Calculated with PBEsol in VASP 6.6.1, the minimum direct gap, mean nearest-neighbour distance and formation energy of 16 crystals that contain antimony are listed here. Mean atomic masses come from the formulas, not from the calculations. Not all of these crystals are necessarily possible to make, which these calculations cannot show, and some exist only on paper.

```
crystal                minimum direct gap (eV)  mean nearest-neighbour distance (Å)  mean atomic mass (u)  formation energy (eV/atom)
B6Sb (R-3m)                              2.378                                 1.81                    27                      0.0292
LiAgSb2F12 (R-3m)                        1.783                                 1.95                    37                     -2.2782
ScSbO4 (I-4)                             3.553                                 1.89                    38                     -2.0856
Na3SbS3 (R3c)                            2.559                                 2.62                    41                     -0.8751
B4SbAs2P (R3m)                           1.387                                 2.05                    43                      0.0590
NaSbO2 (C2/c)                            1.256                                 2.07                    44                     -1.5693
Na3Sb (P6_3/mmc)                         0.430                                 3.10                    48                     -0.4234
AgSbO3 (Fd-3m)                           0.148                                 2.10                    56                     -1.0558
Al4SbAs3 (P3m1)                          0.538                                 2.49                    57                     -0.3192
Ba2YSbO6 (Fm-3m)                         3.904                                 2.21                    58                     -2.8268
Ga4SbAsP2 (P-42m)                        0.229                                 2.42                    67                     -0.2581
Al3Ga4Sb7 (R3m)                          0.334                                 2.65                    87                     -0.1130
VRuSb (half-Heusler)                     1.053                                 2.59                    91                     -0.2103
YAl2Ga2InSb6 (Cm)                        0.285                                 2.69                    94                     -0.1161
Y2Pd2BiSb (R3m)                          0.581                                 2.81                   120                     -1.0656
LuPdSb (half-Heusler)                    0.714                                 2.79                   134                     -1.0769
```

A larger mean nearest-neighbour distance tends to go with a higher mean atomic mass, though not without exceptions. The tendency fails for Na3Sb and VRuSb: mean nearest-neighbour distance 3.10 Å against 2.59 Å, mean atomic mass 48 u against 91 u. The crystal with the larger mean nearest-neighbour distance, Na3Sb, has the lower mean atomic mass. Na3SbS3 and AgSbO3 are also an exception: Na3SbS3 has the larger mean nearest-neighbour distance (2.62 Å against 2.10 Å), yet its mean atomic mass is lower (41 u against 56 u).